## Calculated values of defect formation energy and maximum shift of a host atom for antimony interstitials

The following table holds the defect formation energy and maximum shift of a host atom of 10 antimony interstitials. Each value was obtained from a PET-OMat-S calculation in UPET 0.3.1.

```
crystal,crystal structure,defect,defect formation energy (eV),max. shift of a host atom (Å)
LaSb,rock salt,"Sb interstitial, cell of 33 atoms",4.8,0.288
Al5SbAs2P2,Imm2,"Sb interstitial, cell of 31 atoms",3.5,1.224
PtSb2,Pa-3,"Sb interstitial, cell of 49 atoms",3.4,1.997
Al5GaSb6,P3m1,"Sb interstitial, cell of 37 atoms",2.9,1.432
AlIn4SbAs4,R3m,"Sb interstitial, cell of 31 atoms",2.8,1.853
NaSbO3,Fd-3m,"Sb interstitial, cell of 41 atoms",2.7,2.378
AlIn6Sb7,R3,"Sb interstitial, cell of 43 atoms",2.2,1.501
MnPtSb,half-Heusler,"Sb interstitial, cell of 25 atoms",2.0,2.575
Pd2BiSb,P-6m2,"Sb interstitial, cell of 33 atoms",1.4,2.579
MnIrSb,half-Heusler,"Sb interstitial, cell of 25 atoms",0.7,2.517
```

The maximum shift of a host atom is largest for the Sb interstitial in Pd2BiSb (2.579 Å). It is smallest for the Sb interstitial in LaSb (0.288 Å). Where the maximum shift of a host atom is larger, the defect formation energy is usually lower. The Sb interstitial in PtSb2 and the Sb interstitial in AlIn6Sb7 form an exception. The maximum shift of a host atom of the Sb interstitial in PtSb2 (1.997 Å) is larger than that of the Sb interstitial in AlIn6Sb7 (1.501 Å). Even so, the defect formation energy of the Sb interstitial in PtSb2 (3.4 eV) is higher than that of the Sb interstitial in AlIn6Sb7 (2.2 eV).

The defects are neutral. Their energies refer to atoms exchanged with the pure elements.